For this screening we calculated the distance to the site's neighbours, density of states near the Fermi level and change in volume per atom of 8 point defects in crystals that contain tungsten using PBEsol as implemented in the unnamed code, and the results are collected in the table.

```
crystal,crystal structure,defect,mean distance to neighbours (Å),DOS within 0.4 eV of the Fermi level (states/eV per atom),change in volume (%)
Nb3W,Pmmm,"8.33% Ta, −0.8% biaxial strain in the (100) plane",2.8021,0.99,0.00
Ti2WMoSi4,Pmm2,"6.25% Ge, +1.5% biaxial strain in the (001) plane",2.7819,0.45,0.51
WMoN2,P-3m1,"Nb-doped, cell of 36 atoms",2.1794,0.44,0.35
W,bcc,12.5% Nb,2.7425,0.43,1.19
WMoSi2C4,P3m1,"Al-doped, cell of 32 atoms",1.9955,0.39,0.85
W2MoSi4Ge2,Fmm2,"Ti-doped, cell of 27 atoms",2.6402,0.25,0.36
WMoSi4,C2/m,25% Fe,2.5603,0.17,-1.29
WB4,Immm,"C-doped, +1.5% biaxial strain in the (001) plane, cell of 40 atoms",1.8877,0.12,-0.30
```

Sorting the table by density of states near the Fermi level shows that the distance to the site's neighbours mostly increases along with it, in the sense that a higher density of states near the Fermi level tends to go with a larger distance to the site's neighbours. Compare Nb-doped WMoN2 with Ti-doped W2MoSi4Ge2: the density of states near the Fermi level is higher for Nb-doped WMoN2 (0.44 states/eV per atom against 0.25 states/eV per atom), while the distance to the site's neighbours is smaller (2.1794 Å against 2.6402 Å).